For 12 crystals that contain zirconium, the volume per atom, formation energy and density were computed with PBEsol, using GPAW. The results are given in the table. The mean atomic mass is included for reference. It is fixed by the formula, not computed.

| crystal | structure | volume per atom (Å³) | formation energy (eV/atom) | density (g/cm³) | mean atomic mass (u) |
|---|---|---|---|---|---|
| ZrSiGeSnO8 | Pm | 10.5 | -2.33 | 5.8 | 36.55 |
| ZrHfNi6 | P-6m2 | 12.5 | -0.52 | 10.3 | 77.73 |
| ZrHfSe4 | P4/mmm | 22.8 | -1.01 | 7.1 | 97.60 |
| Zr2SiGeS2 | P-4m2 | 16.9 | -1.32 | 5.7 | 57.88 |
| Sr2ZrHfO6 | P4/mcc | 13.6 | -3.40 | 6.6 | 54.09 |
| Sr2ZrHfO6 | P4/mbm | 13.6 | -3.40 | 6.6 | 54.09 |
| CaZrN2 | R-3m | 13.0 | -1.67 | 5.1 | 39.83 |
| ZrTa2C3 | P-3m1 | 11.5 | -0.80 | 11.8 | 81.53 |
| ZrHfAl6 | I4mm | 17.0 | -0.46 | 5.3 | 53.95 |
| ZrNb2PdSi4 | Pm | 15.5 | -0.59 | 6.6 | 61.97 |
| CaZrPd4Bi2 | R-3m | 19.7 | -0.61 | 10.3 | 121.87 |
| ZrTaN2 | P-3m1 | 11.3 | -1.31 | 11.0 | 75.05 |

The density ranges from 5.1 g/cm³ for CaZrN2 to 11.8 g/cm³ for ZrTa2C3. Crystals with a higher mean atomic mass mostly have a higher density as well, though this is a tendency and not a strict rule.

ZrHfSe4 and ZrTaN2 go against this trend. ZrHfSe4 has the higher mean atomic mass of the two (97.60 u against 75.05 u), yet its density (7.1 g/cm³) is lower than that of ZrTaN2 (11.0 g/cm³). ZrHfSe4 has the heavier atoms, yet it is the less dense of the two. This is because its volume per atom is larger, 22.8 Å³ compared with 11.3 Å³ for ZrTaN2, which more than offsets the higher mass. Averaged over the 3 crystals that contain silicon, the density is 6.0 g/cm³. For the remaining crystals the mean is 8.2 g/cm³.